## Computed lattice parameter a and formation energy of crystals of space group Imm2 that contain phosphorus

The values below were calculated, not measured. They cover lattice parameter a and formation energy for 10 crystals of space group Imm2 that contain phosphorus and were obtained with PBE in Quantum ESPRESSO.

```
crystal     a (Å)  formation energy (eV/atom)
In5SbP4     4.309                     −0.1871
In7AsP6     4.235                     −0.2400
Ga2In3As4P  4.210                     −0.2647
AlIn2As2P   4.191                     −0.3228
Ga3SbAsP    4.120                     −0.2631
AlGaTlP3    4.015                     −0.2534
AlGa3InP5   3.953                     −0.4172
AlGa4P5     3.895                     −0.4700
Ta2AsP      3.378                     −0.7326
TaVP2       3.229                     −0.8777
```

Of the crystals listed, In5SbP4 had the largest lattice parameter a, 4.309 Å, and TaVP2 the smallest lattice parameter a, 3.229 Å. Where the formation energy was higher, the lattice parameter a was mostly larger too. AlGaTlP3 and Ga2In3As4P did not fit the tendency. AlGaTlP3 had the higher formation energy, −0.2534 eV/atom against −0.2647 eV/atom, and still the smaller lattice parameter a, 4.015 Å against 4.210 Å. Averaged over the 5 crystals that contain indium, the lattice parameter a was 4.180 Å. For the rest it was 3.727 Å.